## Band gap, electron affinity and ionisation energy of films with (11-20) faces

The following table gives the band gap, electron affinity and ionisation energy of 9 films with (11-20) faces. The values are results of HISS calculations carried out in the unnamed code. Structural relaxation preceded these calculations and was done with HSE06.

| crystal | crystal structure | film | band gap (eV) | electron affinity (eV) | ionisation energy (eV) |
|---|---|---|---|---|---|
| CuScO2(11-20) | R-3m | 6.4 Å | 4.2 | 1.4 | 5.5 |
| RbGaSbH(11-20) | P3m1 | 6.5 Å | 1.8 | 2.5 | 4.2 |
| SrMg2As2(11-20) | P-3m1 | 8.8 Å | 2.2 | 2.7 | 4.8 |
| MgZn2P2(11-20) | P-3m1 | 3.9 Å | 2.5 | 3.2 | 5.6 |
| ZnSe(11-20) | R3m | 6.0 Å | 3.5 | 3.2 | 6.7 |
| La2MgMnO6(11-20) | R-3 | 11.0 Å | 3.8 | 3.8 | 7.6 |
| Al2Ga3SbP4(11-20) | R3m | 5.9 Å | 0.9 | 4.8 | 5.7 |
| In2O3(11-20) | R-3c | 5.5 Å | 3.0 | 5.0 | 8.0 |
| Y2ZnNiO6(11-20) | R-3 | 10.9 Å | 2.6 | 5.3 | 7.9 |

No crystal in the table exceeds Y2ZnNiO6(11-20) in electron affinity (5.3 eV), and none falls below CuScO2(11-20) (1.4 eV). The ionisation energy and the electron affinity broadly go together: crystals whose ionisation energy is higher mostly have a larger electron affinity. The tendency fails for CuScO2(11-20) relative to RbGaSbH(11-20): the ionisation energy is higher for CuScO2(11-20) (5.5 eV, as against 4.2 eV), whereas the electron affinity is smaller (1.4 eV, as against 2.5 eV). CuScO2(11-20) and MgZn2P2(11-20) have almost the same ionisation energy (5.5 eV and 5.6 eV) but a clearly different electron affinity (1.4 eV and 3.2 eV).